The table lists maximum gap near the Fermi level and maximum atomic spin moment for 9 gallium vacancies. I calculated every value with PBE, running CP2K 2026.2. Before these calculations, I relaxed the structures with PBEsol.

| crystal | crystal structure | defect | max. gap near the Fermi level (eV) | max. spin moment of an atom (μB) |
|---|---|---|---|---|
| Sc2AlGaN4 | I-4 | Ga vacancy, cell of 31 atoms | 2.13 | 0.3 |
| GaS | – | Ga vacancy, sheet, cell of 35 atoms | 2.03 | 0.3 |
| LaGaO3 | R-3c | Ga vacancy, cell of 29 atoms | 3.74 | 0.4 |
| AlGa3O6 | R3 | Ga vacancy (site 2 of 3), cell of 39 atoms | 3.00 | 0.5 |
| Sc2GaInO6 | R3 | Ga vacancy, cell of 39 atoms | 3.15 | 0.5 |
| GaAlN2 | P-4m2 | Ga vacancy, cell of 31 atoms | 2.01 | 0.7 |
| AlGa2N3 | Imm2 | Ga vacancy, cell of 29 atoms | 1.70 | 0.7 |
| Al2Ga2InN5 | Cm | Ga vacancy (site 2 of 2), cell of 29 atoms | 1.05 | 0.8 |
| GaInN2 | P3m1 | Ga vacancy (site 2 of 2), cell of 31 atoms | 0.21 | 0.8 |

Where the maximum atomic spin moment is larger, the maximum gap near the Fermi level tends to be smaller. Compare the Ga vacancy in Sc2GaInO6 with the Ga vacancy in GaS. The maximum atomic spin moment of the Ga vacancy in Sc2GaInO6 is larger (0.5 μB against 0.3 μB), and still its maximum gap near the Fermi level of 3.15 eV is larger than that of the Ga vacancy in GaS, which is 2.03 eV.